### Calculated mean nearest-neighbour distance and band gap for crystals that contain yttrium

Listed below are 14 crystals that contain yttrium with their mean nearest-neighbour distance and band gap. All values were calculated with AM05 in SIESTA.

```
crystal,mean nearest-neighbour distance (Å),band gap (eV)
YF3 (ReO3 type),2.1747,7.68
Y2Si2O7 (C2/m),1.7502,4.96
Y3ScO6 (R3),2.1603,4.61
YTaO4 (Cmmm),2.0203,2.64
KYS2 (R-3m),2.8559,2.21
YHSe (P-6m2),2.4423,1.45
Y2Sc3InN6 (Cm),2.2696,0.60
YScCu2 (P4/mmm),2.8703,0.00
YAg5 (P6/mmm),2.8199,0.00
Y2AlSi2Pb (C2/m),2.7789,0.00
YHfTi2 (Pmm2),2.9579,0.00
Y2ZrHf2Ti3 (Fmm2),2.9571,0.00
YSe (rock salt),2.8597,0.00
YH3 (Fm-3m),2.2117,0.00
```

The mean nearest-neighbour distance ranges from 1.7502 Å for Y2Si2O7 to 2.9579 Å for YHfTi2. Where the mean nearest-neighbour distance is larger, the band gap is mostly smaller. This does not hold for KYS2 and YH3. The mean nearest-neighbour distance of KYS2 is larger (2.8559 Å against 2.2117 Å), but its band gap is larger, at 2.21 eV against 0.00 eV.

It should be kept in mind that these calculations do not establish whether every crystal listed can be made. Some are known only on paper.